Below are calculated values of the density and volume per atom for 12 crystals of space group R3m that contain phosphorus. The method is vdW-DF-cx, and the program is SIESTA.

\begin{tabular}{lrr}
\hline
crystal & density (g/cm³) & volume per atom (Å³) \\
\hline
BeSiP2 & 2.4 & 16.860 \\
ZnSiAsP & 4.0 & 20.756 \\
Al2AsP & 3.0 & 22.120 \\
Cd2PCl & 4.3 & 27.797 \\
Ga4SbAs2P & 5.0 & 24.367 \\
In2SbP & 5.2 & 30.605 \\
Al4SbAs2P & 3.5 & 24.348 \\
In4SbAs2P & 5.3 & 29.902 \\
Hg2PI & 7.4 & 31.409 \\
Zn2PBr & 4.2 & 23.852 \\
B4SbAs2P & 4.9 & 14.597 \\
In2AsP & 5.1 & 27.498 \\
\hline
\end{tabular}

As a tendency, the volume per atom is larger in crystals whose density is higher. This does not hold for every pair. B4SbAs2P and Al4SbAs2P go against this tendency. The density of B4SbAs2P is higher, 4.9 g/cm³ against 3.5 g/cm³. Yet its volume per atom is smaller, 14.597 Å³ against 24.348 Å³. The same holds for Ga4SbAs2P and Cd2PCl. The density of Ga4SbAs2P is 5.0 g/cm³, and that of Cd2PCl is 4.3 g/cm³. So Ga4SbAs2P has the higher density. But the volume per atom of Ga4SbAs2P is smaller, with 24.367 Å³ against 27.797 Å³. Density depends only on the mean atomic mass and the volume per atom. It is their ratio. In u per Å³, this ratio times 1.6605 is the density in g/cm³. Consider B4SbAs2P 14.597 Å³, Al4SbAs2P 24.348 Å³, Ga4SbAs2P 24.367 Å³, In4SbAs2P 29.902 Å³. Only one element changes, going down its group. The volume per atom grows each time.